The table lists the maximum shift of a host atom and defect formation energy of 12 carbon vacancies, calculated with MACE-MPA-0 in MACE.

| crystal | crystal structure | defect | max. shift of a host atom (Å) | defect formation energy (eV) |
|---|---|---|---|---|
| In2TeC | R3m | C vacancy, cell of 27 atoms | 0.625 | −2.30 |
| HfTi2MoC4 | P2/m | C vacancy (next to 1 Hf, 2 Mo and 3 Ti), cell of 31 atoms | 0.159 | −0.05 |
| Ti3NbC4 | R-3m | C vacancy (next to 3 Nb and 3 Ti), cell of 31 atoms | 0.089 | 0.55 |
| GeSiC2 | P3m1 | C vacancy (next to 4 Ge), −1% biaxial strain in the (0001) plane, cell of 31 atoms | 0.110 | 1.09 |
| Si4SnC5 | Cm | C vacancy (site 3 of 5), cell of 29 atoms | 0.199 | 1.12 |
| Ta2Nb2C3 | R3m | C vacancy (next to 6 Ta), cell of 27 atoms | 0.096 | 1.38 |
| Hf2TiC2N | I4mm | C vacancy (next to 5 Hf and 1 Ti), cell of 29 atoms | 0.179 | 1.76 |
| Hf4C3N | Pm-3m | C vacancy, cell of 31 atoms | 0.082 | 1.96 |
| Zr2RuC | P6_3/mmc | C vacancy, cell of 31 atoms | 0.062 | 2.06 |
| Ti3Ta3Si2C4 | P3m1 | C vacancy (site 3 of 4), cell of 47 atoms | 0.138 | 2.22 |
| Nb2InC | P6_3/mmc | C vacancy, cell of 31 atoms | 0.042 | 2.47 |
| Y2CN2O2 | P6_3/mmc | C vacancy, cell of 41 atoms | 0.636 | 3.02 |

No clear relation between defect formation energy and maximum shift of a host atom is apparent in this set. Averaged over the 3 crystals that contain nitrogen, the defect formation energy is 2.25 eV. The other crystals average 0.95 eV.

The defect energies refer to neutral defects, with atoms exchanged with the pure elements.